Results for crystals of space group P3m1: volume per atom and band gap

Calculations with AM05, run in Quantum ESPRESSO 7.5, provide the volume per atom and band gap of the 10 crystals of space group P3m1 below.

```
crystal	volume per atom (Å³)	band gap (eV)
LaScO3	13.7	3.570
YAlN2	14.2	1.776
YGaN2	14.7	0.941
Ga2PN	15.6	0.000
YInN2	16.6	0.583
Al4SbAs3	24.5	0.581
Mg2Hg2SeS3	25.1	0.492
ZnBeTe2	25.2	1.672
Cd2Hg2SeS3	26.3	0.000
Cd6TeS5	26.4	0.000
```

No crystal here exceeds Cd6TeS5 in volume per atom (26.4 Å³), and none falls below LaScO3 (13.7 Å³). The band gap and the volume per atom mostly run in opposite directions: a larger band gap usually comes with a smaller volume per atom.

Against the trend, the volume per atom of ZnBeTe2 is larger than that of Ga2PN, 25.2 Å³ against 15.6 Å³, although its band gap is larger, 1.672 eV against 0.000 eV. In the series YAlN2 14.2 Å³, YGaN2 14.7 Å³, YInN2 16.6 Å³, one element moves down its group of the periodic table, and the volume per atom rises at each step.